Calculated here with revPBE in Quantum ESPRESSO 7.5: band gaps of 13 crystals that contain oxygen, one row per crystal. Structures were relaxed beforehand with PBE. The column for mean atomic mass is fixed by each formula and was not calculated.

| crystal | mean atomic mass (u) | band gap (eV) |
|---|---|---|
| TaPb2BiO6 (P4/mmm) | 90.0 | 0.000 |
| Cu2PbO2 (C2/c) | 73.3 | 0.703 |
| TiSnPb2O6 (P4/mmm) | 67.7 | 1.898 |
| NbFePb2O6 (P4/mmm) | 65.9 | 0.000 |
| Hf3SnO8 (P-4m2) | 65.2 | 2.440 |
| ZrHf3O8 (P-4m2) | 62.9 | 4.451 |
| PtRhO4 (Pmmm) | 60.3 | 0.000 |
| TaO2F (P4/mmm) | 58.0 | 1.634 |
| ZnCdSnO3 (Imm2) | 57.4 | 0.000 |
| W3MoO12 (R-3) | 52.5 | 0.472 |
| TaNbV2O8 (Immm) | 42.0 | 0.000 |
| CaMn2O4 (Fddd) | 30.6 | 1.617 |
| TiO2 (P3_121) | 26.6 | 3.376 |

For this set, band gap shows no obvious dependence on mean atomic mass.